Here you will find 8 crystals of space group R-3, each with its lattice parameter c and volume per atom. None of these values are measured. They come from PBE+D3(BJ) calculations run in CP2K 2026.2.

| crystal | c (Å) | volume per atom (Å³) |
|---|---|---|
| AlGaO3 | 13.33 | 9.3 |
| MgSiO3 | 13.65 | 9.0 |
| MgGeO3 | 13.85 | 10.1 |
| ZnSiO3 | 13.88 | 9.2 |
| CdSnO3 | 15.11 | 13.5 |
| CaZnC2O6 | 16.06 | 10.9 |
| GaInS3 | 17.20 | 20.2 |
| GaInSe3 | 18.17 | 23.8 |

Across the table, a larger volume per atom tends to go with a larger lattice parameter c. AlGaO3 and MgSiO3 are an example where the tendency fails: the volume per atom of AlGaO3 is larger (9.3 Å³ against 9.0 Å³), and still its lattice parameter c, 13.33 Å, is smaller than the 13.65 Å found for MgSiO3. The mean volume per atom is 17.8 Å³ among the 3 crystals that contain gallium and 10.5 Å³ among the others.